## Computed ionisation energy and electron affinity for sheets that contain sulfur

The table lists 17 sheets that contain sulfur with their ionisation energy and electron affinity. All values come from LDA calculations run in SIESTA. The atoms were not relaxed in these runs. That step had been done before, with r2SCAN+D3(BJ).

| crystal | form | ionisation energy (eV) | electron affinity (eV) |
|---|---|---|---|
| ZrSnS4 | 2 layers | 6.713 | 6.67 |
| PtSn2S6 | single layer | 6.525 | 5.14 |
| Sn3Se2S4 | single layer | 6.357 | 5.43 |
| ZrHfS4 | 3 layers | 6.560 | 5.58 |
| Sb2S3 | 2 layers | 5.647 | 4.49 |
| WSeS | 2 layers | 5.356 | 4.00 |
| W2Se3S | single layer | 5.628 | 3.97 |
| ZrS2 | 5 layers | 6.376 | 5.53 |
| Pt2Se3S | single layer | 6.113 | 4.73 |
| InSb2S4Cl | 2 layers | 6.116 | 4.67 |
| ZrHfTiS6 | 2 layers | 6.277 | 5.69 |
| WMoSe2S2 | 3 layers | 5.309 | 4.33 |
| GaS | 2 layers | 5.892 | 3.87 |
| Hf3TiS8 | 2 layers | 6.276 | 5.75 |
| HfSeS | 3 layers | 5.930 | 5.41 |
| In6Se5S | 2 layers | 5.770 | 4.75 |
| Pt2Sn3S10 | 2 layers | 6.517 | 5.10 |

- Now compare the electron affinity with the ionisation energy. Crystals whose electron affinity is larger mostly have a higher ionisation energy too. This is a tendency, not a strict rule.
- Not every pair follows this. For Hf3TiS8, the electron affinity is 5.75 eV, above the 5.14 eV of PtSn2S6. But the ionisation energy of Hf3TiS8 is 6.276 eV, which is lower than the 6.525 eV of PtSn2S6.
- In the table, ZrSnS4 has the highest ionisation energy. That value is 6.713 eV. At the other end sits WMoSe2S2, with 5.309 eV.
- Now split the table. 3 crystals contain tungsten. Their mean ionisation energy is 5.431 eV. The others average 6.219 eV.